Collected below are the change in volume per atom, gap between filled and empty levels and distance to the site's neighbours of 12 point defects in crystals that contain oxygen, obtained from r2SCAN calculations carried out with the unnamed code.

```
crystal   crystal structure                      defect  change in volume (%)  gap between filled and empty levels (eV)  mean distance to neighbours (Å)
Mg2ZnO3               P-3m1  Bi-doped, cell of 24 atoms                  10.3                                       0.0                             2.33
CaGe2O5                Pbam   P-doped, cell of 32 atoms                   5.1                                       1.1                             2.22
CrReO4                P-43m  In-doped, cell of 48 atoms                   4.4                                       0.3                             2.40
Y3BiO3                 C2/m  Se-doped, cell of 28 atoms                   4.3                                       0.5                             2.76
Mg2Zn5O7                R3m   Y-doped, cell of 42 atoms                   2.9                                       0.0                             2.14
BaAl2O4              P6_322  Cd-doped, cell of 42 atoms                   2.6                                       0.0                             2.09
CaV2O6                 C2/m   S-doped, cell of 54 atoms                   2.6                                       2.3                             2.06
Na4SeSO8               F222   F-doped, cell of 28 atoms                   2.0                                       1.2                             2.19
V2O5                   Pmmn  Ge-doped, cell of 28 atoms                  -0.3                                       1.5                             1.83
BaBiO3                 C2/m   Y-doped, cell of 30 atoms                  -0.6                                       0.0                             2.29
HfO2               P4_2/nmc   W-doped, cell of 48 atoms                  -0.7                                       2.0                             2.02
ZnMoO4                 P2/c  Ga-doped, cell of 24 atoms                  -1.3                                       0.0                             2.01
```

Broadly speaking, change in volume per atom and distance to the site's neighbours move together: the crystals whose change in volume per atom is larger mostly show a larger distance to the site's neighbours. The tendency is not without exceptions. Thus Cd-doped BaAl2O4 has a larger change in volume per atom than Y-doped BaBiO3 (2.6 % against -0.6 %), yet its distance to the site's neighbours is smaller: 2.09 Å compared with 2.29 Å.